Calculated distance to the site's neighbours, change in volume per atom and substitution energy of germanium-doped crystals

This table covers 7 germanium-doped crystals. Their distance to the site's neighbours, change in volume per atom and substitution energy were calculated with PET-OMat-S using UPET.

| crystal | crystal structure | defect | mean distance to neighbours (Å) | change in volume (%) | substitution energy (eV) |
|---|---|---|---|---|---|
| HfSnO4 | P-42_1m | Ge-doped, cell of 24 atoms | 1.965 | −2.89 | 6.03 |
| SiB3 | Imma | Ge-doped, cell of 32 atoms | 2.115 | 3.63 | 2.60 |
| Ga5InP6 | P3m1 | Ge-doped, cell of 36 atoms | 2.385 | 0.13 | 1.10 |
| AlP | Imm2 | Ge-doped, +0.8% biaxial strain in the (110) plane, cell of 32 atoms | 2.441 | 0.69 | 2.22 |
| WSi2 | I4/mmm | Ge-doped, cell of 27 atoms | 2.659 | 0.68 | 0.74 |
| ZnSe | wurtzite | Ge-doped, cell of 36 atoms | 2.700 | 1.84 | 1.78 |
| Al5Mo | P6_322 | Ge-doped, cell of 36 atoms | 2.800 | 0.12 | 0.47 |

Between Ge-doped Al5Mo, at 0.47 eV, and Ge-doped HfSnO4, at 6.03 eV, lie all other substitution energies of the table. The substitution energy and the distance to the site's neighbours mostly move in opposite directions in this table. Ge-doped AlP runs against this tendency: its substitution energy of 2.22 eV is higher than that of Ge-doped Ga5InP6 (1.10 eV), yet its distance to the site's neighbours, 2.441 Å, is larger than the 2.385 Å of Ge-doped Ga5InP6.